Listed below are 10 crystals that contain tungsten. Their formation energy and shear modulus were calculated in UPET with PET-MAD-S 1.6.

\begin{tabular}{lrrr}
\hline
crystal & structure & formation energy (eV/atom) & shear modulus (GPa) \\
\hline
WTeS6 & P4/mmm & 0.40 & 18.99 \\
WMo & Cmmm & 0.00 & 111.28 \\
AlWMo2 & Imm2 & -0.09 & 106.97 \\
HfW2SnSe8 & C2/m & -0.62 & 22.36 \\
NbWC & R3m & -0.30 & 81.41 \\
NbW2Mo3 & C2/m & -0.03 & 94.35 \\
Ta3WC2 & P-3m1 & -0.56 & 128.01 \\
TaW2Mo & Pmmm & -0.09 & 97.73 \\
VWC2 & P-6m2 & -0.26 & 92.10 \\
WMoN2 & Pmm2 & -0.32 & 117.67 \\
\hline
\end{tabular}

WTeS6 tops the table in formation energy with 0.40 eV/atom, and HfW2SnSe8 comes last with −0.62 eV/atom. Shear modulus and formation energy show no clear relation in this table.